Calculations with PBE+D3 in Quantum ESPRESSO 7.5 give the band gaps for the 7 crystals that contain nitrogen in the table below. The crystal structures used here had been relaxed beforehand with PBE. Note the difference in origin: the mean atomic mass follows from the formula, while the other values were calculated.

| crystal | mean atomic mass (u) | band gap (eV) |
|---|---|---|
| RbAgC2N2 (R-3) | 41 | 3.37 |
| Rb3AgAu2C6N6 (P-1) | 51 | 3.21 |
| BC2N (Pmm2) | 12 | 1.73 |
| BNO2 (Pmm2) | 14 | 0.34 |
| Sn3N4 (I-43d) | 59 | 0.25 |
| MgCu2N2 (P-3m1) | 36 | 0.00 |
| BP2N (Pmm2) | 22 | 0.00 |

The band gap and the mean atomic mass do not appear to be related in any clear way here. The mean band gap is 2.77 eV for the 3 crystals that contain carbon and 0.15 eV for all the others.